All 6 cadmium-doped crystals in the table were run through SevenNet with SevenNet-l3i5 to obtain their substitution energy, distance to the site's neighbours and change in volume per atom.

\begin{tabular}{lrrrrr}
\hline
crystal & crystal structure & defect & substitution energy (eV) & mean distance to neighbours (Å) & change in volume (\%) \\
\hline
InGaZnO4 & R3m & Cd-doped, cell of 28 atoms & 3.38 & 2.19 & 3.6 \\
ZnGeO3 & Pnma & Cd-doped, cell of 40 atoms & 0.89 & 2.24 & 1.6 \\
AlInO2 & P6\_3/mmc & Cd-doped, cell of 32 atoms & -0.08 & 2.40 & -0.3 \\
AlGaInP3 & P3m1 & Cd-doped, +1\% biaxial strain in the (0001) plane, cell of 24 atoms & 0.57 & 2.51 & -0.2 \\
Ag2Au7 & P-31m & Cd-doped, cell of 27 atoms & -0.29 & 2.94 & 0.2 \\
TlBi2 & P6/mmm & Cd-doped, cell of 36 atoms & 0.14 & 3.68 & -0.1 \\
\hline
\end{tabular}

Range of substitution energy: from −0.29 eV for Cd-doped Ag2Au7 up to 3.38 eV for Cd-doped InGaZnO4. On the whole, distance to the site's neighbours and substitution energy move in opposite directions. Where the distance to the site's neighbours is larger, the substitution energy is mostly lower. Not every pair follows the tendency. The distance to the site's neighbours of Cd-doped AlGaInP3 is larger than that of Cd-doped AlInO2 (2.51 Å versus 2.40 Å), while its substitution energy of 0.57 eV is higher than the −0.08 eV of Cd-doped AlInO2. Mean substitution energy: 1.40 eV for the 3 crystals that contain oxygen, 0.14 eV for all others. The defects are neutral, and their energies are for atoms exchanged with the pure elements.